### Results for crystals of space group R-3m that contain silicon: maximum zone-centre phonon frequency without LO shift, elastic constant C33 and elastic constant C44

Using SevenNet with SevenNet-0, I calculated the maximum zone-centre phonon frequency without LO shift, elastic constant C33 and elastic constant C44 of 15 crystals of space group R-3m that contain silicon, as listed below.

```json
[
  {"crystal": "Mg3ZnSi2O8", "max. phonon at Γ, no LO shift (cm⁻¹)": 804, "C33 (GPa)": 324, "C44 (GPa)": 96},
  {"crystal": "Nb2SiC", "max. phonon at Γ, no LO shift (cm⁻¹)": 570, "C33 (GPa)": 290, "C44 (GPa)": 82},
  {"crystal": "Zr3Si3N8", "max. phonon at Γ, no LO shift (cm⁻¹)": 875, "C33 (GPa)": 436, "C44 (GPa)": 72},
  {"crystal": "Co3RuSi8", "max. phonon at Γ, no LO shift (cm⁻¹)": 376, "C33 (GPa)": 222, "C44 (GPa)": 26},
  {"crystal": "VNi4Si10", "max. phonon at Γ, no LO shift (cm⁻¹)": 346, "C33 (GPa)": 195, "C44 (GPa)": 24},
  {"crystal": "Co2Ni2RuSi10", "max. phonon at Γ, no LO shift (cm⁻¹)": 376, "C33 (GPa)": 218, "C44 (GPa)": 22},
  {"crystal": "Ni4RuSi10", "max. phonon at Γ, no LO shift (cm⁻¹)": 353, "C33 (GPa)": 195, "C44 (GPa)": 17},
  {"crystal": "CoIrRu2Si8", "max. phonon at Γ, no LO shift (cm⁻¹)": 336, "C33 (GPa)": 264, "C44 (GPa)": 17},
  {"crystal": "CoNi4Si10", "max. phonon at Γ, no LO shift (cm⁻¹)": 353, "C33 (GPa)": 192, "C44 (GPa)": 17},
  {"crystal": "Ni4PtSi10", "max. phonon at Γ, no LO shift (cm⁻¹)": 358, "C33 (GPa)": 191, "C44 (GPa)": 16},
  {"crystal": "CoPdRu2Si8", "max. phonon at Γ, no LO shift (cm⁻¹)": 350, "C33 (GPa)": 215, "C44 (GPa)": 13},
  {"crystal": "Co4NiSi10", "max. phonon at Γ, no LO shift (cm⁻¹)": 389, "C33 (GPa)": 190, "C44 (GPa)": 12},
  {"crystal": "CoNiRu2Si8", "max. phonon at Γ, no LO shift (cm⁻¹)": 318, "C33 (GPa)": 203, "C44 (GPa)": 11},
  {"crystal": "Ca2Hg3Si", "max. phonon at Γ, no LO shift (cm⁻¹)": 183, "C33 (GPa)": 60, "C44 (GPa)": 10},
  {"crystal": "NiRuSi4", "max. phonon at Γ, no LO shift (cm⁻¹)": 263, "C33 (GPa)": 168, "C44 (GPa)": 8}
]
```

The maximum zone-centre phonon frequency without LO shift ranged from 183 cm⁻¹ for Ca2Hg3Si up to 875 cm⁻¹ for Zr3Si3N8. There was a general tendency for a higher maximum zone-centre phonon frequency without LO shift to go with a higher elastic constant C44. One exception was Co4NiSi10: its maximum zone-centre phonon frequency without LO shift was higher than that of VNi4Si10 (389 cm⁻¹ against 346 cm⁻¹), yet its elastic constant C44 was lower (12 GPa against 24 GPa).